**Density of states near the Fermi level and distance to the site's neighbours for tellurium-doped crystals**

For 9 tellurium-doped crystals, the density of states near the Fermi level and distance to the site's neighbours were calculated in the unnamed plane-wave code at the PBEsol level and are listed in the table.

\begin{tabular}{lrrrr}
\hline
crystal & crystal structure & defect & DOS within 0.4 eV of the Fermi level (states/eV per atom) & mean distance to neighbours (Å) \\
\hline
Ti5Se4 & I4/m & Te-doped, cell of 27 atoms & 0.75 & 2.740 \\
In2Ni3Se2 & R-3m & Te-doped, cell of 28 atoms & 0.51 & 2.425 \\
Pd3P & Pnma & Te-doped, cell of 32 atoms & 0.39 & 2.601 \\
InAgSe2 & R-3m & Te-doped, cell of 52 atoms & 0.36 & 2.898 \\
Ta2WMoP4 & Amm2 & Te-doped, cell of 24 atoms & 0.35 & 2.638 \\
CdSe & rock salt & Te-doped, cell of 54 atoms & 0.28 & 2.922 \\
Ge & diamond & Te-doped, cell of 32 atoms & 0.23 & 2.752 \\
CaCuO2 & P4/mmm & Te-doped, cell of 32 atoms & 0.14 & 2.015 \\
Cu2GeS3 & Imm2 & Te-doped, cell of 30 atoms & 0.13 & 2.568 \\
\hline
\end{tabular}

The distance to the site's neighbours is largest for Te-doped CdSe and smallest for Te-doped CaCuO2, with values of 2.922 Å and 2.015 Å. Knowing the distance to the site's neighbours of a crystal in this table says little about its density of states near the Fermi level. Similar distances to the site's neighbours do not imply similar densities of states near the Fermi level: Te-doped Ti5Se4 and Te-doped Ge have distances to the site's neighbours of 2.740 Å and 2.752 Å but densities of states near the Fermi level of 0.75 states/eV per atom and 0.23 states/eV per atom.